**Computed values of longitudinal speed of sound, Poisson's ratio, shear modulus and mean nearest-neighbour distance for crystals that contain nitrogen**

The following table contains calculated longitudinal speed of sound, Poisson's ratio, shear modulus and mean nearest-neighbour distance for 15 crystals that contain nitrogen. The calculations used SevenNet-0 as implemented in SevenNet.

```
crystal    structure  longitudinal speed of sound (km/s)  Poisson's ratio  shear modulus (GPa)  mean nearest-neighbour distance (Å)
ZrHfTi4N6       C2/m                                7.58           0.3103                114.8                               2.1606
YAlInN3         P3m1                                6.63           0.3303                 69.4                               2.2603
SrCaNF           R3m                                4.98           0.3120                 25.5                               2.5280
Ti4WN5          Immm                                7.57           0.3490                101.2                               2.1233
Hf4CN3          C2/m                                5.46           0.3128                108.9                               2.2642
YSc2In2N5       Imm2                                6.81           0.2887                 85.4                               2.3054
HfTi2N3          R32                                7.30           0.3084                122.0                               2.1511
Sc3InN4         R-3m                                7.39           0.2858                 88.3                               2.2634
Sc2ZnN2F2      F-43m                                6.12           0.3873                 26.1                               2.1600
Ti4NbN5         Immm                                8.73           0.3162                121.4                               2.1232
AlB4As4N         R3m                                6.63           0.3096                 57.8                               1.9513
ScInN2        P4/nmm                                6.89           0.2831                 91.5                               2.2645
RbTaN2          R-3m                                5.19           0.3091                 60.8                               2.3408
Y6ScInN8        C2/m                                6.74           0.2760                 82.5                               2.3978
Ti2TaNbN4       Pmm2                                7.33           0.3378                113.3                               2.1550
```

The table shows a tendency for the shear modulus to rise with the longitudinal speed of sound. Contrary to this tendency, the shear modulus of YSc2In2N5 (85.4 GPa) is lower than that of Hf4CN3 (108.9 GPa), even though the longitudinal speed of sound of YSc2In2N5 (6.81 km/s) is higher than that of Hf4CN3 (5.46 km/s).

For the 5 crystals that contain titanium, the shear modulus averages 114.5 GPa. The remaining crystals average 69.6 GPa. HfTi2N3 has the highest shear modulus in the table, 122.0 GPa. The lowest value, 25.5 GPa, belongs to SrCaNF.